Crystals that contain platinum: minimum optical phonon frequency, Debye temperature, maximum zone-centre phonon frequency without LO shift and elastic constant C12

We calculated the minimum optical phonon frequency, Debye temperature, maximum zone-centre phonon frequency without LO shift and elastic constant C12 of 12 crystals that contain platinum. The method was EAM, and the program was LAMMPS.

```
crystal	min. optical phonon at Γ (cm⁻¹)	elastic Debye temperature (K)	max. phonon at Γ, no LO shift (cm⁻¹)	C12 (GPa)
Co3Pt2 (P-3m1)	31.1	296	315	190.28
Co2NiPt (P4/mmm)	150.5	310	282	176.33
Fe3CoPt2 (P3m1)	48.1	263	291	172.67
AlCuPt2 (P3m1)	57.1	253	277	162.40
CoNi2Pt3 (P4/mmm)	63.8	273	245	158.14
Au7Pt (Fm-3m)	46.4	159	130	156.88
Ni4Pt (R-3m)	58.8	345	303	137.77
CoCu2Pt (R3m)	60.9	272	273	117.75
Cu5Pt (P-3m1)	41.3	275	272	111.59
Fe3Pd4Pt (P4/mmm)	84.0	316	240	106.26
Al3CuPt (P3m1)	62.0	179	332	99.79
Al4Pt (I4/mmm)	83.6	332	302	75.93
```

The maximum zone-centre phonon frequency without LO shift does not follow the Debye temperature in any clear way here.